**Films that contain aluminium: calculated ionisation energy, electron affinity and minimum direct gap**

The ionisation energy, electron affinity and minimum direct gap of 7 films that contain aluminium were calculated with PBE+rVV10L, using VASP, and are collected in the table. Geometries were taken from a prior relaxation with PBEsol.

```
crystal                crystal structure                    film  ionisation energy (eV)  electron affinity (eV)  minimum direct gap (eV)
Al2O3(001)                          C2/m                  21.9 Å                    6.59                    3.73                     2.86
ScAlIn2N4(010)                         –   8 Å, N at the surface                    4.90                    3.73                     1.17
AlGaInAs3(100)                      Imm2                   8.2 Å                    5.00                    4.07                     1.11
Sc5Al5In10Sb4N16(010)                  –  8 Å, Sb at the surface                    5.33                    4.42                     0.91
InAlN2(110)                        I-42d                   5.0 Å                    5.05                    4.38                     0.74
AlGa2As3(010)                       Imm2                   6.0 Å                    5.21                    5.00                     0.73
AlGa2SbAs2(100)                     Imm2                   8.3 Å                    4.77                    4.08                     0.72
```

Among the entries, the largest minimum direct gap belongs to Al2O3(001), at 2.86 eV, and the smallest to AlGa2SbAs2(100), at 0.72 eV. Across the table, electron affinity and minimum direct gap tend to run in opposite directions: crystals with a larger electron affinity mostly have a smaller minimum direct gap. Sc5Al5In10Sb4N16(010) and AlGa2SbAs2(100) depart from this tendency. Sc5Al5In10Sb4N16(010) has the larger electron affinity (4.42 eV against 4.08 eV), yet its minimum direct gap (0.91 eV) is larger than that of AlGa2SbAs2(100) (0.72 eV).